Here we look at 10 crystals with the Heusler structure. Their lattice parameter a, minimum optical phonon frequency and maximum zone-centre phonon frequency without LO shift were calculated with PBEsol in GPAW 26.7.0 and are given in the table.

| crystal | a (Å) | min. optical phonon at Γ (cm⁻¹) | max. phonon at Γ, no LO shift (cm⁻¹) |
|---|---|---|---|
| VAlCo2 | 5.699 | 230 | 362.93 |
| MnCo2Pb | 6.009 | 181 | 227.86 |
| InNi2Ge | 6.033 | 115 | 191.30 |
| TaAlOs2 | 6.169 | 163 | 310.54 |
| LiSc2Ru | 6.463 | 161 | 397.32 |
| Ta2HgMo | 6.543 | 117 | 188.18 |
| NaLi2Pb | 6.954 | 133 | 279.02 |
| KLi2Sb | 7.123 | 124 | 255.98 |
| LiHg2Bi | 7.250 | 60 | 124.51 |
| SrCaHg2 | 7.678 | 49 | 151.33 |

As a rule of thumb for this table, the minimum optical phonon frequency is lower in crystals whose lattice parameter a is larger. Not every pair fits. NaLi2Pb has a lattice parameter a of 6.954 Å and InNi2Ge one of 6.033 Å, so the lattice parameter a of NaLi2Pb is larger, but the minimum optical phonon frequency of NaLi2Pb is higher: 133 cm⁻¹, compared with 115 cm⁻¹ for InNi2Ge.

SrCaHg2 has the largest lattice parameter a here, 7.678 Å, while VAlCo2 has the smallest lattice parameter a, 5.699 Å. Taking only the 3 crystals that contain mercury, we get a mean lattice parameter a of 7.157 Å. The other crystals give 6.350 Å.